### Elastic constant C44, elastic constant C11 and minimum optical phonon frequency for crystals that contain gallium

Below are elastic constant C44, elastic constant C11 and minimum optical phonon frequency for 12 crystals that contain gallium. The values were computed with PET-OMat-S, using UPET.

| crystal | structure | C44 (GPa) | C11 (GPa) | min. optical phonon at Γ (cm⁻¹) |
|---|---|---|---|---|
| GaCuRe2 | P4/mmm | 152.21 | 243.4 | 93.36 |
| ZnGa6SiN8 | P-42m | 143.68 | 260.7 | 139.86 |
| MnGaNi2 | Heusler | 114.31 | 148.3 | 159.43 |
| Al2GaAsN2 | I-4m2 | 80.98 | 162.1 | 127.25 |
| Ta2GaMo | Heusler | 75.06 | 164.1 | 92.86 |
| Hf3Ga2W3 | R32 | 68.53 | 216.5 | 18.45 |
| YGaIn2O6 | P-6m2 | 55.43 | 208.7 | 68.59 |
| AlGa2SbAs2 | I-4m2 | 43.79 | 107.0 | 59.67 |
| YGa2Ni2C | I4/mmm | 38.85 | 142.5 | 86.56 |
| AlGaCu2Te4 | I-4 | 30.68 | 67.6 | 52.56 |
| Ga2In3As2P3 | R3m | 29.02 | 105.7 | 36.75 |
| AlGa4InAs6 | P3m1 | 28.93 | 104.7 | 33.07 |

- Elastic constant C44 ranges from 28.93 GPa for AlGa4InAs6 to 152.21 GPa for GaCuRe2.
- As a tendency, elastic constant C11 is higher in crystals whose elastic constant C44 is higher.
- MnGaNi2 and Hf3Ga2W3 depart from this. The elastic constant C44 of MnGaNi2 is higher (114.31 GPa against 68.53 GPa), but its elastic constant C11 is lower (148.3 GPa against 216.5 GPa).